# Crystals of space group P3m1 that contain nitrogen: lattice parameter a, band gap and density

Using VASP 6.6.1 with HSE06, we calculated the lattice parameter a, band gap and density of 14 crystals of space group P3m1 that contain nitrogen. The results are tabulated here.

| crystal | a (Å) | band gap (eV) | density (g/cm³) |
|---|---|---|---|
| GaAl3N4 | 3.124 | 4.768 | 4.0 |
| InSiCN | 3.251 | 2.722 | 5.6 |
| ScBN2 | 3.080 | 3.360 | 3.4 |
| GaSiCN | 3.112 | 4.173 | 4.8 |
| AlSiCN | 3.086 | 4.439 | 3.3 |
| InAlN2 | 3.307 | 2.168 | 5.5 |
| Al3InN4 | 3.202 | 2.671 | 4.5 |
| ScAl3N4 | 3.196 | 4.328 | 3.3 |
| AlGa2N3 | 3.157 | 3.811 | 5.2 |
| Al2PN | 3.460 | 0.326 | 2.8 |
| GaBN2 | 2.876 | 4.906 | 5.3 |
| AlBPN | 3.150 | 2.064 | 3.0 |
| Al3Ga2InN6 | 3.193 | 2.610 | 5.0 |
| Al5InN6 | 3.168 | 2.715 | 4.1 |

Among all entries, Al2PN has the largest lattice parameter a at 3.460 Å, while GaBN2 has the smallest at 2.876 Å. A larger lattice parameter a mostly goes with a smaller band gap, though not in every case. This does not hold for InSiCN and AlBPN: InSiCN has the larger lattice parameter a (3.251 Å against 3.150 Å), but its band gap is larger (2.722 eV against 2.064 eV). Among the 3 crystals that contain boron, the mean lattice parameter a is 3.035 Å. For all others it is 3.205 Å. Lattice parameter a increases monotonically along AlSiCN 3.086 Å, GaSiCN 3.112 Å, InSiCN 3.251 Å, where a single element moves down its group.